Below are 7 crystals of four elements with their longitudinal speed of sound, transverse speed of sound and formation energy, as calculated using SevenNet 0.13.0 with SevenNet-l3i5+D3(BJ).

| crystal | structure | longitudinal speed of sound (km/s) | transverse speed of sound (km/s) | formation energy (eV/atom) |
|---|---|---|---|---|
| Li2TaOF5 | P3_1 | 4.5 | 2.663 | −3.126 |
| Sc2AsPO8 | I-4m2 | 8.0 | 4.266 | −2.628 |
| Rb2TaNbO6 | I4mm | 4.3 | 2.366 | −2.532 |
| TaNbP2O10 | P4mm | 6.5 | 3.570 | −2.507 |
| HfSiSn2O8 | Cmm2 | 7.1 | 3.887 | −2.374 |
| Si2GePbO8 | C2 | 3.2 | 2.070 | −1.927 |
| ZnCdGe2O6 | R3 | 6.7 | 3.579 | −1.473 |

No clear relation between formation energy and transverse speed of sound shows up in this table. The 3 crystals that contain tantalum have a mean formation energy of −2.722 eV/atom. The others average −2.101 eV/atom. The highest formation energy in the table belongs to ZnCdGe2O6 (−1.473 eV/atom), the lowest to Li2TaOF5 (−3.126 eV/atom).